Below are the change in volume per atom, distance to the site's neighbours and density of states near the Fermi level of 7 oxygen-doped crystals that contain nitrogen. All values were calculated with PBEsol in the unnamed code.

```
crystal  crystal structure                                                             defect  change in volume (%)  mean distance to neighbours (Å)  DOS within 0.4 eV of the Fermi level (states/eV per atom)
HfNbCN                 R3m                                          O-doped, cell of 28 atoms                 -0.02                            2.341                                                       0.35
In2AsN                P3m1                                          O-doped, cell of 36 atoms                  0.90                            2.352                                                       0.20
ZrHfN                 Cmmm                                          O-doped, cell of 24 atoms                 -0.06                            2.256                                                       0.46
Sc3InN               Pm-3m                                          O-doped, cell of 40 atoms                 -0.17                            2.229                                                       0.49
W2MoN3               P-6m2  O-doped, +2% biaxial strain in the (0001) plane, cell of 24 atoms                  0.72                            2.277                                                       0.53
Zr5HfN6               P2/m                                          O-doped, cell of 24 atoms                  0.06                            2.328                                                       0.32
Zr3C2N               P-31m                                          O-doped, cell of 36 atoms                 -0.31                            2.363                                                       0.32
```

The change in volume per atom ranges from -0.31 % for O-doped Zr3C2N to 0.90 % for O-doped In2AsN. Comparing the change in volume per atom with the density of states near the Fermi level across the table reveals no clear pattern. Grouping the crystals shows that the 3 which contain zirconium reach a mean change in volume per atom of -0.10 %, against 0.36 % for the others.